## Table of formation energy and band gap for crystals that contain oxygen

Here are the formation energy and band gap of 18 crystals that contain oxygen, as obtained from LDA calculations with SIESTA.

```
crystal	formation energy (eV/atom)	band gap (eV)
TaNbO5 (C2/m)	-3.2131	1.646
WSnO5 (I4mm)	-1.8957	1.965
AlInCdO4 (Imma)	-2.3755	1.553
Sr3PbO4 (I4mm)	-2.5885	2.044
MgSiO3 (C2/m)	-3.1595	4.635
ZnCd3O4 (P-6m2)	-1.3400	0.000
ZrO2 (C2/m)	-3.8114	4.380
YScO3 (R-3c)	-3.9439	3.708
TiSiO4 (F-43m)	-3.1276	4.160
BiVO4 (Cmmm)	-1.9857	0.000
CuO2 (rutile)	-0.3494	0.000
MgCoO2 (Pmmm)	-1.9832	0.000
ZnSn7O8 (I4mm)	-1.5189	0.000
TiCo2O4 (spinel)	-1.9963	0.000
SnO (zinc blende)	-1.0156	0.000
Li4VO4 (I-4)	-2.3302	0.000
BaCaZr2O6 (Amm2)	-3.7315	3.259
Na4VO4 (I-4)	-2.0961	0.000
```

The formation energy and the band gap tend to move in opposite directions in this table. An exception to this is WSnO5 compared with Li4VO4. Its formation energy is higher (−1.8957 eV/atom against −2.3302 eV/atom), and still its band gap (1.965 eV) is larger than that of Li4VO4 (0.000 eV). The trend also fails for MgSiO3 and YScO3. For MgSiO3 the formation energy is −3.1595 eV/atom, against −3.9439 eV/atom for YScO3, so its formation energy is higher. Its band gap, however, is larger: 4.635 eV compared with 3.708 eV. A close match in formation energy does not mean a close band gap. TaNbO5 and MgSiO3 have −3.2131 eV/atom and −3.1595 eV/atom, but 1.646 eV and 4.635 eV.